# Calculated mean nearest-neighbour distance and formation energy of crystals that contain indium

The table below holds 12 crystals that contain indium. Its columns give the mean nearest-neighbour distance and formation energy. The values come from calculations with r2SCAN in the unnamed plane-wave code.

| crystal | structure | mean nearest-neighbour distance (Å) | formation energy (eV/atom) |
|---|---|---|---|
| Al2Ga3InN6 | Cm | 1.9321 | -0.842 |
| Ga3InAsPN2 | Cm | 2.0974 | -0.276 |
| AlGa2InAs2N2 | Cm | 2.1101 | -0.334 |
| Ba2TaInO6 | Fm-3m | 2.1965 | -2.980 |
| Al2In3P5 | Imm2 | 2.4256 | -0.517 |
| InCu2 | cubic Laves | 2.6382 | -0.034 |
| GaIn3P4 | Pm-3m | 2.7087 | -0.053 |
| AlInAg2Te4 | P222_1 | 2.7208 | -0.404 |
| InPd4Sn2Sb | I4/mmm | 2.7308 | -0.243 |
| InAu3 | Fm-3m | 2.8853 | -0.099 |
| In2CdAg5 | I4/mmm | 2.9580 | -0.033 |
| InSb | R-3m | 3.0438 | -0.047 |

Crystals with a larger mean nearest-neighbour distance mostly have a higher formation energy as well. This is a tendency, not a strict rule. Compare Al2In3P5 with Ga3InAsPN2. The mean nearest-neighbour distance of Al2In3P5 is larger, 2.4256 Å against 2.0974 Å. But the formation energy of Al2In3P5 is lower, -0.517 eV/atom against -0.276 eV/atom. Likewise, compare InPd4Sn2Sb with InCu2. The mean nearest-neighbour distance of InPd4Sn2Sb is 2.7308 Å, and that of InCu2 is 2.6382 Å. The larger mean nearest-neighbour distance belongs to InPd4Sn2Sb. The formation energy of InPd4Sn2Sb is nevertheless lower, with -0.243 eV/atom against -0.034 eV/atom. The range of the mean nearest-neighbour distance runs from 1.9321 Å for Al2Ga3InN6 to 3.0438 Å for InSb.